I ran r2SCAN calculations in VASP on 8 crystals of space group R-3m that contain sulfur, and the table below collects their mean nearest-neighbour distance and c-axis phonon-limited electron mobility at 300 K. For the mobility, the bands were fitted to HSE06 in VASP, and the electron–phonon couplings come from a GGA in Quantum ESPRESSO.

```
crystal	mean nearest-neighbour distance (Å)	c-axis phonon-limited electron mobility at 300 K (cm²/(V s))
KScS2	2.749	21.9
NaScS2	2.662	26.0
ScAuS2	2.360	47.9
Sr2SeS	3.065	50.3
Sr2TeS	3.141	54.8
Ca2SeS	2.895	71.4
Ca2TeS	2.976	73.2
Mg2SeS	2.648	137.6
```

I find the largest mean nearest-neighbour distance for Sr2TeS (3.141 Å) and the smallest for ScAuS2 (2.360 Å). The mean nearest-neighbour distance does not follow the c-axis phonon-limited electron mobility at 300 K in any clear way here.